**Calculated minimum direct gap, ionisation energy and electron affinity of films that contain sodium**

This table collects calculated minimum direct gap, ionisation energy and electron affinity for 7 films that contain sodium, obtained with PBE+D3(BJ) as implemented in CP2K. All calculations use structures relaxed beforehand with PBEsol.

<table>
<tr><th>crystal</th><th>crystal structure</th><th>film</th><th>minimum direct gap (eV)</th><th>ionisation energy (eV)</th><th>electron affinity (eV)</th></tr>
<tr><td>NaF(110)</td><td>rock salt</td><td>6.6 Å</td><td>4.88</td><td>6.3</td><td>1.4</td></tr>
<tr><td>NaLiCl2(11-20)</td><td>R-3m</td><td>5.6 Å</td><td>4.28</td><td>6.2</td><td>1.9</td></tr>
<tr><td>Na3LiAgBr2Cl3(100)</td><td>Imm2</td><td>7.9 Å</td><td>2.59</td><td>5.5</td><td>3.1</td></tr>
<tr><td>NaSbTeSe(11-20)</td><td>R3m</td><td>4.2 Å</td><td>1.79</td><td>4.5</td><td>2.9</td></tr>
<tr><td>Na3AlGeSe(010)</td><td>Ima2</td><td>13.8 Å</td><td>0.69</td><td>2.7</td><td>2.2</td></tr>
<tr><td>NaAlSi(100)</td><td>P4/nmm</td><td>4.1 Å</td><td>0.41</td><td>3.4</td><td>3.0</td></tr>
<tr><td>BaNaBi(10-10)</td><td>P-62m</td><td>22.3 Å</td><td>0.33</td><td>2.6</td><td>2.3</td></tr>
</table>

There is a tendency for the ionisation energy to be higher where the minimum direct gap is larger. For Na3AlGeSe(010) and NaAlSi(100), the tendency is reversed. Although Na3AlGeSe(010) has the larger minimum direct gap (0.69 eV against 0.41 eV), its ionisation energy of 2.7 eV is lower than that of NaAlSi(100), 3.4 eV. Among these crystals, the largest minimum direct gap belongs to NaF(110), at 4.88 eV, and the smallest to BaNaBi(10-10), at 0.33 eV.